# Calculated Fermi velocity, density, density of states near the Fermi level and lattice parameter a of crystals with the rock-salt structure

Below are calculated Fermi velocity, density, density of states near the Fermi level and lattice parameter a for 15 crystals with the rock-salt structure. The method throughout is r2SCAN, and the code is GPAW.

| crystal | mean Fermi velocity (×10⁵ m/s) | density (g/cm³) | DOS within 0.2 eV of the Fermi level (states/eV per atom) | a (Å) |
|---|---|---|---|---|
| BP | 11.7 | 3.425 | 0.36 | 4.33 |
| GaTe | 11.7 | 6.571 | 0.38 | 5.84 |
| MgSn | 10.2 | 4.545 | 0.59 | 5.93 |
| PdTe | 10.0 | 9.013 | 0.57 | 5.57 |
| AlTe | 9.9 | 5.162 | 0.43 | 5.84 |
| InSb | 9.9 | 7.026 | 0.60 | 6.07 |
| AlSb | 8.7 | 5.253 | 0.52 | 5.73 |
| InSe | 8.5 | 6.424 | 0.48 | 5.85 |
| GaP | 8.1 | 4.950 | 0.52 | 5.13 |
| HfB | 7.2 | 11.117 | 0.53 | 4.84 |
| LaTe | 6.7 | 6.483 | 0.67 | 6.49 |
| PdO | 6.6 | 8.881 | 0.62 | 4.51 |
| ZrSi | 4.7 | 5.031 | 0.22 | 5.40 |
| HgO | 3.0 | 12.426 | 0.36 | 4.87 |
| RbO | 1.3 | 3.689 | 3.73 | 5.67 |

The highest density belongs to HgO, with 12.426 g/cm³, and the lowest density to BP, with 3.425 g/cm³. Plotting the Fermi velocity against the density for this set gives no clear pattern.